For 8 crystals of space group R-3m that contain molybdenum, the table shows densities of states near the Fermi level. These are results of LAK calculations run in VASP. Relaxation of the structures was done first, with PBE. Mean atomic mass is taken from the formula rather than calculated.

<table>
<tr><th>crystal</th><th>mean atomic mass (u)</th><th>DOS within 0.2 eV of the Fermi level (states/eV per atom)</th></tr>
<tr><td>Ti4MoC5</td><td>34.7</td><td>0.21</td></tr>
<tr><td>ZrMoC2</td><td>52.8</td><td>0.30</td></tr>
<tr><td>TiMoN2</td><td>43.0</td><td>0.51</td></tr>
<tr><td>ZrMoN2</td><td>53.8</td><td>0.52</td></tr>
<tr><td>AlMo</td><td>61.5</td><td>0.55</td></tr>
<tr><td>Mo3N2</td><td>63.2</td><td>0.64</td></tr>
<tr><td>NbMoN2</td><td>54.2</td><td>0.67</td></tr>
<tr><td>CuMo3</td><td>87.8</td><td>0.77</td></tr>
</table>

CuMo3 has the highest density of states near the Fermi level in the table, at 0.77 states/eV per atom, and Ti4MoC5 the lowest, at 0.21 states/eV per atom. As a rule, though with exceptions, a crystal with a higher mean atomic mass here also has a higher density of states near the Fermi level. One exception: ZrMoC2 has a higher mean atomic mass than TiMoN2, 52.8 u against 43.0 u, but a lower density of states near the Fermi level, 0.30 states/eV per atom against 0.51 states/eV per atom.